### Crystals that contain vanadium: linear thermal expansion coefficient at 300 K, elastic constant C33 and transverse speed of sound

In this exercise we examine 6 crystals that contain vanadium. The table reports their linear thermal expansion coefficient at 300 K, elastic constant C33 and transverse speed of sound, each calculated with PET-OMAD-S as implemented in UPET 0.3.1.

```
crystal          linear thermal expansion at 300 K (×10⁻⁶/K)  C33 (GPa)  transverse speed of sound (km/s)
VSe (WC type)                                             11        329                               3.6
NbVN2 (P-6m2)                                              5        735                               5.3
VMoC2 (P-3m1)                                              6        716                               5.4
YVO4 (I4_1/amd)                                            4        306                               3.4
VSi2 (P6_222)                                              8        396                               5.4
V2C (CdI2 type)                                            5        422                               3.9
```

A general tendency may be observed here: the higher the transverse speed of sound, the higher, as a rule, the elastic constant C33. Consider, as a counterexample, VSi2 and NbVN2. The transverse speed of sound is 5.4 km/s for VSi2 and 5.3 km/s for NbVN2, whereas the elastic constant C33 is 396 GPa and 735 GPa, so the elastic constant C33 of VSi2 is lower despite its higher transverse speed of sound.